## Computed maximum zone-centre phonon frequency without LO shift, elastic constant C13, elastic constant C33 and Young's modulus of crystals of three elements

Each row is one of 9 crystals of three elements, and the columns give the maximum zone-centre phonon frequency without LO shift, elastic constant C13, elastic constant C33 and Young's modulus. The numbers are calculated, using WC as implemented in SIESTA 5.4.2.

| crystal | structure | max. phonon at Γ, no LO shift (cm⁻¹) | C13 (GPa) | C33 (GPa) | Young's modulus (GPa) |
|---|---|---|---|---|---|
| BaAu2Se2 | I4/mmm | 158 | 56.26 | 95.72 | 50.9 |
| Na4HgSb2 | R-3m | 206 | 7.31 | 46.23 | 22.9 |
| GaCuSe2 | I-42d | 244 | 55.47 | 88.28 | 67.1 |
| MgHgTe2 | P3m1 | 252 | 27.08 | 59.11 | 30.4 |
| Al2NiAg | R-3m | 328 | 72.56 | 268.87 | 129.0 |
| MgZn2Se3 | I-4m2 | 328 | 47.75 | 73.45 | 52.3 |
| Al2SbAs | P3m1 | 356 | 30.28 | 125.46 | 81.7 |
| LaH2F | P6/mmm | 1148 | 7.94 | 243.87 | 50.4 |
| Mg3BN3 | P4/mmm | 1736 | 50.93 | 267.64 | 138.2 |

- If you scan the Young's modulus column, the top value belongs to Mg3BN3 with 138.2 GPa and the bottom value to Na4HgSb2 with 22.9 GPa.
- The elastic constant C33 and the Young's modulus mostly go up together here. Where the elastic constant C33 is higher, the Young's modulus is usually higher too.
- One pair that breaks the pattern is LaH2F and GaCuSe2. The elastic constant C33 of LaH2F is 243.87 GPa and that of GaCuSe2 is 88.28 GPa, yet the Young's modulus of LaH2F, 50.4 GPa, is lower than the 67.1 GPa of GaCuSe2.